### Shear modulus, elastic constant C33 and elastic constant C13 of crystals that contain zinc

Here we give the shear modulus, elastic constant C33 and elastic constant C13 of 18 crystals that contain zinc. The values come from SevenNet-l3i5 calculations in SevenNet.

| crystal | structure | shear modulus (GPa) | C33 (GPa) | C13 (GPa) |
|---|---|---|---|---|
| ZnCr4SiC2 | P-6m2 | 51.41 | 376.6 | 161 |
| MgZn3Si4N8 | R-3m | 79.30 | 426.5 | 102 |
| Mn2ZnNi4Si | R-3m | 35.29 | 251.8 | 92 |
| CaZnO2 | R3m | 20.03 | 162.1 | 61 |
| HfZn2SiO6 | R3 | 31.60 | 183.3 | 58 |
| Zn3Sn2PbP6 | P-4m2 | 28.10 | 81.5 | 46 |
| Zn5Cd2SeS6 | R3m | 22.06 | 116.9 | 41 |
| Zn7Se5S2 | R3m | 23.41 | 107.9 | 40 |
| Zn3CdSe2S2 | P3m1 | 20.09 | 110.5 | 39 |
| LaZn2B | P6_222 | 7.23 | 103.4 | 38 |
| Zn2Hg2SeS3 | P3m1 | 16.61 | 103.7 | 37 |
| Mg3Zn2Se2S3 | R3m | 18.43 | 89.5 | 37 |
| Li2Zn2AgAu | P-6m2 | 11.94 | 106.2 | 35 |
| ZnCuTe2 | P3m1 | 9.29 | 75.1 | 33 |
| Zn4TeSe3 | P3m1 | 18.46 | 100.0 | 33 |
| Mg2Zn3TeSe4 | R3m | 17.71 | 83.6 | 30 |
| ZnCd2HgTe4 | P3m1 | 12.58 | 66.2 | 23 |
| RbZn2BO3F2 | R32 | 15.43 | 18.3 | 10 |

Crystals with a higher shear modulus mostly have a higher elastic constant C13 as well. There are exceptions. Among the departures from this tendency is Mg2Zn3TeSe4. Its shear modulus of 17.71 GPa exceeds the 7.23 GPa of LaZn2B, whereas its elastic constant C13 (30 GPa) is lower than the 38 GPa found for LaZn2B. The shear modulus averages 49.40 GPa over the 4 crystals that contain silicon. Over the other crystals it averages 17.24 GPa. The shear modulus is highest for MgZn3Si4N8 (79.30 GPa) and lowest for LaZn2B (7.23 GPa).